We used UPET 0.3.1 with PET-MAD-S 1.6+D3(BJ) to calculate the outward shift of the neighbours, maximum shift of a host atom and defect formation energy of 7 point defects in crystals that contain cadmium. The table shows what came out.

```
crystal     crystal structure                                             defect  mean outward shift of neighbours (Å)  max. shift of a host atom (Å)  defect formation energy (eV)
ZnCd2HgTe4               P3m1  Hg-on-Cd antisite (site 2 of 2), cell of 32 atoms                                   0.0                           0.03                          0.72
Cd5HgTe6                 P3m1  Te-on-Cd antisite (site 5 of 5), cell of 36 atoms                                   0.2                           0.32                          2.56
CdHgSeS                  P3m1                       Cd vacancy, cell of 35 atoms                                  -0.2                           0.32                          3.20
CdHgI4                  P-4m2                       Cd vacancy, cell of 23 atoms                                  -0.3                           0.92                          3.35
ZnCdSeS                  P3m1                        S vacancy, cell of 35 atoms                                   0.0                           0.93                          3.59
ZnCdTe2                    Cm         Te vacancy (site 4 of 4), cell of 31 atoms                                  -0.2                           0.93                          3.06
Zn5CdTe6                   Cm         Te vacancy (site 5 of 6), cell of 23 atoms                                  -0.2                           1.04                          3.23
```

In general, the maximum shift of a host atom and the defect formation energy go up together, although not in every case. This does not hold for the Te vacancy in ZnCdTe2 and the Cd vacancy in CdHgI4, though: the maximum shift of a host atom of the Te vacancy in ZnCdTe2 is larger (0.93 Å compared with 0.92 Å), yet its defect formation energy is lower than that of the Cd vacancy in CdHgI4 (3.06 eV compared with 3.35 eV). The largest maximum shift of a host atom we found belongs to the Te vacancy in Zn5CdTe6, at 1.04 Å. The smallest belongs to the Hg-on-Cd antisite in ZnCd2HgTe4, at 0.03 Å. For these neutral defects, the energies assume that atoms are exchanged with the pure elements.